## Calculated Poisson's ratio, maximum zone-centre phonon frequency without LO shift and transverse speed of sound for crystals that contain copper

The 11 crystals that contain copper in this table are compared by Poisson's ratio, maximum zone-centre phonon frequency without LO shift and transverse speed of sound. The calculations used PBEsol and were run in VASP.

| crystal | structure | Poisson's ratio | max. phonon at Γ, no LO shift (cm⁻¹) | transverse speed of sound (km/s) |
|---|---|---|---|---|
| Cu2HgSiTe4 | I-42m | 0.3236 | 350 | 1.85 |
| ScAlCu2O4 | C2/m | 0.3374 | 720 | 3.48 |
| TiCuMo | P4/nmm | 0.3017 | 284 | 3.25 |
| Zn2AlCuS4 | I-42m | 0.3166 | 430 | 3.01 |
| V3Cu | Pm-3n | 0.3207 | 296 | 3.36 |
| CuAu3 | Cu3Au type | 0.4020 | 167 | 1.45 |
| CuCl | wurtzite | 0.4172 | 274 | 1.56 |
| CuInS2 | I-42d | 0.3430 | 319 | 2.34 |
| NiCu2 | Immm | 0.3313 | 246 | 2.76 |
| CuAg5Sn2 | Pmm2 | 0.3787 | 167 | 1.66 |
| CuPdSn2 | P-3m1 | 0.3552 | 221 | 1.95 |

There is a general tendency for the maximum zone-centre phonon frequency without LO shift to be higher where the transverse speed of sound is higher. Compare TiCuMo (transverse speed of sound 3.25 km/s, maximum zone-centre phonon frequency without LO shift 284 cm⁻¹) with Cu2HgSiTe4 (transverse speed of sound 1.85 km/s, maximum zone-centre phonon frequency without LO shift 350 cm⁻¹). The transverse speed of sound is higher for TiCuMo, but the maximum zone-centre phonon frequency without LO shift is lower, contrary to the tendency.